# Crystals that contain gallium and their calculated band gap and mean nearest-neighbour distance

In this exercise we examine 10 crystals that contain gallium. The table reports their band gap and mean nearest-neighbour distance, each calculated with LDA as implemented in SIESTA 5.4.2.

| crystal | structure | band gap (eV) | mean nearest-neighbour distance (Å) |
|---|---|---|---|
| GaInN2 | Pm | 0.525 | 1.9923 |
| GaBAs2 | R3m | 0.493 | 2.1709 |
| AlGaBAs3 | P3m1 | 0.421 | 2.2597 |
| GaP | rock salt | 0.000 | 2.5379 |
| Nb6AlGa | Pm-3 | 0.000 | 2.5994 |
| GaBi | zinc blende | 0.000 | 2.7278 |
| GaIn2BSb4 | Pm | 0.000 | 2.5053 |
| GaGe2BiTe5 | P3m1 | 0.000 | 2.9190 |
| AlGa3SbAs3 | P3m1 | 0.000 | 2.4734 |
| GaIn2As3 | P-3m1 | 0.000 | 2.7410 |

The mean nearest-neighbour distance and the band gap tend to move in opposite directions: where the mean nearest-neighbour distance is larger, the band gap is mostly smaller. The mean nearest-neighbour distance is largest for GaGe2BiTe5, which reaches 2.9190 Å, and smallest for GaInN2, which has 1.9923 Å.